### Tungsten-doped crystals that contain oxygen: distance to the site's neighbours and change in volume per atom

For 9 tungsten-doped crystals that contain oxygen, the distance to the site's neighbours and change in volume per atom were calculated with r2SCAN using the unnamed plane-wave code, and the results are collected in the table below.

| crystal | crystal structure | defect | mean distance to neighbours (Å) | change in volume (%) |
|---|---|---|---|---|
| SrTiO3 | cubic perovskite | W-doped, cell of 40 atoms | 1.9354 | 1.0 |
| Sr2ZnMoO6 | I4/m | W-doped, cell of 40 atoms | 1.9170 | 0.2 |
| Nb2Cu3O8 | P-1 | W-doped, cell of 26 atoms | 1.9508 | -0.4 |
| Mg3Nb6O11 | P-3m1 | W-doped, cell of 40 atoms | 2.0996 | -0.5 |
| Li5TaO5 | C2/m | W-doped, cell of 66 atoms | 1.9723 | -0.3 |
| KNbO3 | Amm2 | W-doped, cell of 30 atoms | 1.9387 | -2.7 |
| ScV2AgO7 | C2 | W-doped, cell of 33 atoms | 1.8011 | 0.5 |
| Nb4O5 | P4_2/nmc | W-doped, cell of 36 atoms | 2.1148 | -0.5 |
| ScVO4 | I4_1/amd | W-doped, cell of 36 atoms | 1.7650 | 1.8 |

At 1.8 %, the change in volume per atom of W-doped ScVO4 exceeds that of every other entry, and at -2.7 %, the change in volume per atom of W-doped KNbO3 is below all the rest. Crystals with a larger change in volume per atom tend, on the whole, to have a smaller distance to the site's neighbours.

An exception is W-doped Li5TaO5 compared with W-doped KNbO3: although the change in volume per atom of W-doped Li5TaO5 is larger (-0.3 % against -2.7 %), its distance to the site's neighbours is larger (1.9723 Å against 1.9387 Å). Among the crystals that contain niobium, 4 in all, the mean change in volume per atom comes to -1.0 %, whereas the other entries give a mean of 0.6 %.